I calculated the band gaps of 7 crystals of space group I-4m2 with LDA in Elk, and the table below lists the results. Before these calculations I relaxed the structures with PBEsol. Unlike the other columns, the mean atomic mass needs no calculation, since the formula fixes it.

```
crystal  band gap (eV)  mean atomic mass (u)
Ti2CO2           0.811                    28
ZrBN2Cl          2.527                    33
Al3As2P          1.355                    44
HfTiO4           2.199                    48
SiSn             0.000                    73
In3As2P          0.000                    88
TaSi             0.000                   105
```

As a rule, a higher mean atomic mass goes with a smaller band gap in this table. HfTiO4 does not fit this: its mean atomic mass is higher than that of Ti2CO2 (48 u against 28 u), yet its band gap is larger (2.199 eV against 0.811 eV).